Computed band gap and effective hole mass for a set of crystals that contain oxygen

The following table summarises calculated band gap and effective hole mass for 7 crystals that contain oxygen, obtained with PBEsol in VASP. Before these calculations, the structures were relaxed with a different method, LDA. The mean atomic mass given in the table is not a calculated result but follows directly from the chemical formula.

```
crystal	band gap (eV)	hole mass (mₑ)	mean atomic mass (u)
InPb2SbO6 (P4/mmm)	0.70	0.638	74.70
NbInPb2O6 (P4/mmm)	0.74	0.647	71.81
ScInCdO4 (R3m)	1.32	1.974	48.03
Ge3SnO8 (C2/m)	1.54	1.282	38.72
ZrHfIn4Si2O14 (Cm)	2.92	2.578	45.87
LuTaO4 (Pc)	3.66	2.507	69.99
Al2O3 (C2/m)	4.70	3.836	20.39
```

Among all entries, the largest band gap is found for Al2O3 and the smallest band gap for InPb2SbO6, with values of 4.70 eV and 0.70 eV respectively. The band gap and the effective hole mass broadly rise together. Where the band gap is larger, the effective hole mass is usually larger too. Comparing Ge3SnO8 with ScInCdO4 shows a departure from the tendency: Ge3SnO8 has the larger band gap (1.54 eV versus 1.32 eV) but the smaller effective hole mass (1.282 mₑ versus 1.974 mₑ). The 4 crystals that contain indium have a mean band gap of 1.42 eV, while the mean for the remaining crystals is 3.30 eV.